Calculated surface energy and mean nearest-neighbour distance for films with (10-10) faces that contain silver

Calculated values of the surface energy and mean nearest-neighbour distance for 7 films with (10-10) faces that contain silver are collected in the table. The calculations used PET-OMAD-S in UPET.

\begin{tabular}{lrrrr}
\hline
crystal & crystal structure & film & surface energy (J/m²) & mean nearest-neighbour distance (Å) \\
\hline
NiAg(10-10) & R-3m & 6.2 Å & 1.299 & 2.491 \\
Li2MgZnAg4(10-10) & R-3m & 3.9 Å & 0.975 & 2.593 \\
MgAg(10-10) & R-3m & 6.1 Å & 0.904 & 2.783 \\
NiAgSn2(10-10) & P-3m1 & 14.3 Å & 0.872 & 2.589 \\
LiAg(10-10) & R-3m & 6.8 Å & 0.737 & 2.652 \\
AgPtBi2(10-10) & P-3m1 & 11.5 Å & 0.626 & 2.786 \\
Na2AgSn(10-10) & P6\_3/mmc & 12.6 Å & 0.616 & 2.931 \\
\hline
\end{tabular}

At the top of the range of surface energy is NiAg(10-10) with 1.299 J/m². At the bottom is Na2AgSn(10-10) with 0.616 J/m². On the whole, the mean nearest-neighbour distance is smaller where the surface energy is higher. Li2MgZnAg4(10-10) goes against this tendency. Its surface energy is higher than that of NiAgSn2(10-10) (0.975 J/m² against 0.872 J/m²), yet its mean nearest-neighbour distance, 2.593 Å, is larger than the 2.589 Å of NiAgSn2(10-10).